For 10 crystals with the cubic perovskite structure, the lattice parameter a and band gap were calculated with PBEsol using the unnamed plane-wave code and are given below.

\begin{tabular}{lrr}
\hline
crystal & a (Å) & band gap (eV) \\
\hline
BaMnO3 & 3.881 & 0.0 \\
CaHfSe3 & 5.123 & 0.1 \\
KMnF3 & 4.181 & 1.1 \\
BaTiO3 & 3.970 & 1.8 \\
LaAlO3 & 3.772 & 3.4 \\
CsPbI3 & 6.247 & 1.2 \\
TlZnBr3 & 5.135 & 0.3 \\
SrMoO3 & 3.950 & 0.0 \\
PbZrO3 & 4.141 & 2.3 \\
KMgF3 & 3.991 & 7.1 \\
\hline
\end{tabular}

Among the crystals listed, CsPbI3 has the largest lattice parameter a, at 6.247 Å, and LaAlO3 the smallest, at 3.772 Å. The lattice parameter a and the band gap vary largely independently of each other in the table.